# Mean nearest-neighbour distance, density of states near the Fermi level and work function of films that contain barium

The values in the table are computed ones: the mean nearest-neighbour distance, density of states near the Fermi level and work function of 8 films that contain barium, from PBEsol runs in VASP.

| crystal | crystal structure | film | mean nearest-neighbour distance (Å) | DOS within 0.2 eV of the Fermi level (states/eV per atom) | work function (eV) |
|---|---|---|---|---|---|
| BaIr2P2(101) | I4/mmm | 11.3 Å | 2.4904 | 0.387 | 4.08 |
| BaRu2BiAs(101) | – | 8 Å, Bi at the surface | 2.6165 | 0.972 | 4.18 |
| Ba2BiSb2(001) | Immm | 10.0 Å | 3.2942 | 0.514 | 1.51 |
| Ba4NaMg7(10-10) | – | 11 Å, Na at the surface | 3.3195 | 1.017 | 2.45 |
| BaMn2P2(101) | I4/mmm | 10.8 Å | 2.4243 | 0.694 | 3.96 |
| BaSi(001) | Cmcm | 10.2 Å | 2.8641 | 0.764 | 2.56 |
| Rb2BaZn6Sn6(100) | – | 7 Å, Rb at the surface | 2.8771 | 0.459 | 3.75 |
| BaHg(110) | CsCl type | 17.3 Å | 3.4569 | 0.823 | 2.56 |

There is a tendency in the table: a larger mean nearest-neighbour distance mostly comes with a smaller work function. Compare BaRu2BiAs(101) with BaMn2P2(101). Although BaRu2BiAs(101) has a larger mean nearest-neighbour distance (2.6165 Å versus 2.4243 Å), its work function is larger (4.18 eV versus 3.96 eV).

The mean nearest-neighbour distance of BaSi(001) (2.8641 Å) is very close to that of Rb2BaZn6Sn6(100) (2.8771 Å), while the work function is clearly different: 2.56 eV for BaSi(001) and 3.75 eV for Rb2BaZn6Sn6(100). In the work function column the two ends are BaRu2BiAs(101) and Ba2BiSb2(001): BaRu2BiAs(101) has the largest work function with 4.18 eV, and Ba2BiSb2(001) the smallest work function with 1.51 eV.